# Table of shear modulus, bulk modulus and basal-plane product of resistivity and mean free path for crystals of space group R-3m

This table covers 16 crystals of space group R-3m. Their shear modulus, bulk modulus and basal-plane product of resistivity and mean free path were calculated with PBEsol using the unnamed plane-wave code.

```
crystal   shear modulus (GPa)  bulk modulus (GPa)  basal-plane product of resistivity and mean free path (×10⁻¹⁶ Ω m²)
Sc2TeSe                 37.28                  79                                                                 16.3
Al2AsP                  48.64                  99                                                                 13.1
PdIrO2                  50.00                 210                                                                 17.5
Sc2SeS                  50.36                  98                                                                 13.1
TiTaGe2                 52.67                 140                                                                 12.7
ZrTaSi2                 58.71                 143                                                                 12.7
ZrTaGe2                 60.36                 141                                                                 15.0
TaNiSi4                 73.40                 162                                                                 12.9
Hf2Al3Rh                90.74                 150                                                                 16.6
Ti2GaC                 100.41                 148                                                                 12.2
TaAlC2                 149.42                 261                                                                 15.3
LuZrN2                 170.43                 229                                                                 11.1
ScHfN2                 184.80                 245                                                                 10.3
VMoC2                  201.84                 343                                                                  6.0
ZrTaC2                 206.03                 289                                                                 10.8
TaNbC2                 221.10                 332                                                                  7.5
```

Between VMoC2, at 6.0 ×10⁻¹⁶ Ω m², and PdIrO2, at 17.5 ×10⁻¹⁶ Ω m², lie all other basal-plane products of resistivity and mean free path of the table. In most cases, a crystal whose shear modulus is higher has a smaller basal-plane product of resistivity and mean free path.

Compared with TiTaGe2, TaAlC2 has a higher shear modulus, 149.42 GPa against 52.67 GPa. Even so, its basal-plane product of resistivity and mean free path of 15.3 ×10⁻¹⁶ Ω m² is larger than that of TiTaGe2, 12.7 ×10⁻¹⁶ Ω m². Replacing one element by the next in its group raises the basal-plane product of resistivity and mean free path at each step: ZrTaC2 10.8 ×10⁻¹⁶ Ω m², ZrTaSi2 12.7 ×10⁻¹⁶ Ω m², ZrTaGe2 15.0 ×10⁻¹⁶ Ω m². Averaged over the 5 crystals that contain carbon, the basal-plane product of resistivity and mean free path is 10.4 ×10⁻¹⁶ Ω m², against 13.8 ×10⁻¹⁶ Ω m² for the rest.